Using CP2K 2026.2 and optB88-vdW, we calculated the band gap and surface energy for 6 films that contain nitrogen, and the table shows the results.

<table>
<tr><th>crystal</th><th>crystal structure</th><th>film</th><th>band gap (eV)</th><th>surface energy (J/m²)</th></tr>
<tr><td>TiMoN(110)</td><td>I4_1md</td><td>4.4 Å</td><td>0.00</td><td>2.87</td></tr>
<tr><td>AlGaAsN(11-20)</td><td>P3m1</td><td>5.4 Å</td><td>0.42</td><td>0.56</td></tr>
<tr><td>ZnSiN2(11-20)</td><td>P3m1</td><td>9.1 Å</td><td>1.01</td><td>1.15</td></tr>
<tr><td>AlInSbN(11-20)</td><td>P3m1</td><td>3.9 Å</td><td>1.38</td><td>0.30</td></tr>
<tr><td>Hf2CN4(11-20)</td><td>P-3m1</td><td>8.8 Å</td><td>1.94</td><td>1.65</td></tr>
<tr><td>HfNF(100)</td><td>Pmn2_1</td><td>8.3 Å</td><td>2.03</td><td>2.22</td></tr>
</table>

In this table, surface energy and band gap show no clear connection.